### Fermi velocity, density of states near the Fermi level and lattice parameter a across a set of crystals of the CsCl type

These 17 crystals of the CsCl type are listed with their Fermi velocity, density of states near the Fermi level and lattice parameter a, which we calculated with rSCAN in GPAW 26.7.0.

```
crystal,mean Fermi velocity (×10⁵ m/s),DOS within 0.2 eV of the Fermi level (states/eV per atom),a (Å)
LaAg,5.19,0.884,3.8158
YMg,3.37,1.135,3.8115
YAu,6.82,0.531,3.5873
YZn,3.79,0.917,3.5606
CdAg,15.63,0.248,3.3420
LuRu,5.61,0.883,3.3151
MgAg,13.33,0.277,3.3073
InPd,11.01,0.315,3.2683
AuPt,4.52,0.776,3.2124
LiAg,10.72,0.278,3.1513
TiRu,7.43,0.231,3.0658
VRe,5.24,0.455,3.0234
NiPt,3.67,1.452,2.9586
ZnCu,14.09,0.236,2.9218
VCr,4.61,0.966,2.8969
AlNi,7.56,0.401,2.8640
MnSi,4.23,0.910,2.7763
```

Looking at lattice parameter a, the range runs from 2.7763 Å for MnSi up to 3.8158 Å for LaAg. In this table, density of states near the Fermi level and lattice parameter a show no clear relation.